We calculated the volume per atom and density of 14 crystals that contain aluminium with PBE in VASP 6.6.1. The results are collected in the table below. Only the mean atomic mass does not come from the calculations. It is computed from the formula.

```
crystal	structure	mean atomic mass (u)	volume per atom (Å³)	density (g/cm³)
Na2Ta2AlSi	P4mm	77.16	18.5	6.9
Al4GaRu2	P-3m1	54.26	15.9	5.7
Al4RuGe	P6/mmm	46.94	15.9	4.9
AlB2As3	Cmmm	45.56	16.1	4.7
Al2BiP	P-4m2	73.48	26.3	4.6
AlBAs2	P-4m2	46.91	18.5	4.2
La3Al4As	Pm-3m	74.95	30.0	4.2
AlC	NiAs type	19.50	9.7	3.3
ScAl3N4	P1	22.74	11.5	3.3
Al4As	P4/mmm	36.57	20.2	3.0
Al5C3	Im-3m	21.37	12.0	3.0
Al7N	P-6m2	25.36	15.6	2.7
LaAl3N2	P-6m2	41.31	27.6	2.5
AlSiN	Pmmm	23.02	16.4	2.3
```

The highest density in the table belongs to Na2Ta2AlSi (6.9 g/cm³), and the lowest to AlSiN (2.3 g/cm³). The table shows a tendency for the mean atomic mass to increase with the density. Some crystals do not fit this tendency.

AlC and LaAl3N2 do not follow this tendency. AlC has the higher density (3.3 g/cm³ against 2.5 g/cm³), but its mean atomic mass is lower (19.50 u against 41.31 u). The volume per atom explains the result. For LaAl3N2 it is 27.6 Å³, and for AlC it is 9.7 Å³. Because density equals mean atomic mass over volume per atom, the larger volume makes LaAl3N2 the less dense crystal, although its atoms are heavier. If we take the 4 crystals that contain nitrogen, their average density is 2.7 g/cm³. The remaining crystals average 4.5 g/cm³.